Calculated maximum shift of a host atom, outward shift of the neighbours and density of states near the Fermi level of nitrogen vacancies in crystals that contain nitrogen

For 15 nitrogen vacancies in crystals that contain nitrogen, the maximum shift of a host atom, outward shift of the neighbours and density of states near the Fermi level listed here were obtained from calculations with PBEsol, carried out in VASP.

| crystal | crystal structure | defect | max. shift of a host atom (Å) | mean outward shift of neighbours (Å) | DOS within 0.4 eV of the Fermi level (states/eV per atom) |
|---|---|---|---|---|---|
| TaW2MoN4 | P3m1 | N vacancy (next to 3 Mo and 1 W), cell of 31 atoms | 0.134 | -0.103 | 0.636 |
| TaNbN2 | P-3m1 | N vacancy (next to 3 Nb and 3 Ta), cell of 31 atoms | 0.034 | -0.014 | 0.310 |
| TaNb3N4 | P-6m2 | N vacancy (next to 4 Nb and 2 Ta), cell of 23 atoms | 0.016 | 0.015 | 0.261 |
| CrMoN2 | P3m1 | N vacancy (site 1 of 4), cell of 31 atoms | 0.164 | 0.018 | 0.549 |
| Nb2CN | R-3m | N vacancy, cell of 27 atoms | 0.067 | 0.028 | 0.341 |
| ZrHf4N5 | I4/m | N vacancy (next to 4 Hf and 2 Zr), cell of 29 atoms | 0.038 | 0.033 | 0.321 |
| Hf4TiN5 | C2/m | N vacancy (next to 6 Hf), cell of 29 atoms | 0.042 | 0.035 | 0.361 |
| Hf2CN | R-3m | N vacancy, cell of 31 atoms | 0.041 | 0.037 | 0.235 |
| Hf8N5 | P-4m2 | N vacancy (site 4 of 4), cell of 25 atoms | 0.064 | 0.044 | 0.417 |
| Zr2Ti3N5 | C2/m | N vacancy (next to 2 Ti and 4 Zr), cell of 29 atoms | 0.080 | 0.050 | 0.414 |
| Zr2Hf2CN3 | R-3m | N vacancy (next to 6 Zr), cell of 31 atoms | 0.059 | 0.059 | 0.275 |
| ZrHf3C2N2 | Pm | N vacancy (next to 5 Hf and 1 Zr), cell of 31 atoms | 0.069 | 0.062 | 0.235 |
| TiNbCN | I-4m2 | N vacancy (next to 2 Nb and 4 Ti), cell of 31 atoms | 0.098 | 0.070 | 0.357 |
| Zr2HfTiN4 | Pmm2 | N vacancy (site 1 of 4), cell of 31 atoms | 0.113 | 0.083 | 0.368 |
| ScV2BrN2 | P-6m2 | N vacancy, cell of 23 atoms | 0.171 | 0.168 | 0.729 |

The largest maximum shift of a host atom in the table belongs to the N vacancy in ScV2BrN2 (0.171 Å). The smallest is that of the N vacancy in TaNb3N4 (0.016 Å). In general, a larger maximum shift of a host atom is accompanied by a higher density of states near the Fermi level, though the relation is not strict. Compare the N vacancy in ZrHf3C2N2 and the N vacancy in ZrHf4N5: the maximum shift of a host atom is larger for the N vacancy in ZrHf3C2N2 (0.069 Å against 0.038 Å), whereas the density of states near the Fermi level of the N vacancy in ZrHf3C2N2 is lower (0.235 states/eV per atom against 0.321 states/eV per atom). This does not follow the tendency.